Here are 7 point defects in crystals that contain tin, each with its maximum shift of a host atom, defect formation energy, outward shift of the neighbours and density of states near the Fermi level as calculated by PBE. The calculations were run in GPAW 26.7.0.

```
crystal,crystal structure,defect,max. shift of a host atom (Å),defect formation energy (eV),mean outward shift of neighbours (Å),DOS within 0.4 eV of the Fermi level (states/eV per atom)
Ti2SnC,P6_3/mmc,"Ti-on-Sn antisite, cell of 32 atoms",0.04,1.13,-0.003,0.6
Ge4SnC,P3m1,"Ge vacancy (next to 4 Ge), cell of 23 atoms",1.92,0.20,-0.609,0.3
Ge2Sn,P-3m1,"Ge vacancy (next to 3 Ge and 1 Sn), cell of 23 atoms",2.03,0.51,-0.558,0.3
Ge3Sn,P3m1,"Sn vacancy (site 2 of 2), cell of 31 atoms",0.60,0.62,-0.533,0.3
Ge7Sn,P-43m,"Ge vacancy (next to 4 Ge), cell of 31 atoms",0.44,2.17,-0.338,0.2
Si3Ge3SnC,R3m,"Ge vacancy (site 1 of 3), cell of 31 atoms",0.22,2.70,-0.216,0.2
Si3Ge4Sn,P3m1,"Si vacancy (next to 4 Si), cell of 31 atoms",1.97,2.26,-0.566,0.2
```

As a rule of thumb, the defect formation energy runs against the density of states near the Fermi level here. A crystal whose density of states near the Fermi level is higher mostly has a defect formation energy that is lower. One exception is the Ti-on-Sn antisite in Ti2SnC. Its density of states near the Fermi level of 0.6 states/eV per atom is higher than the 0.3 states/eV per atom of the Ge vacancy in Ge4SnC, but its defect formation energy, at 1.13 eV, is higher than that of the Ge vacancy in Ge4SnC, at 0.20 eV. The defect formation energy ranges from 0.20 eV for the Ge vacancy in Ge4SnC up to 2.70 eV for the Ge vacancy in Si3Ge3SnC. The defects considered here are neutral, and their energies refer to atoms exchanged with the pure elements.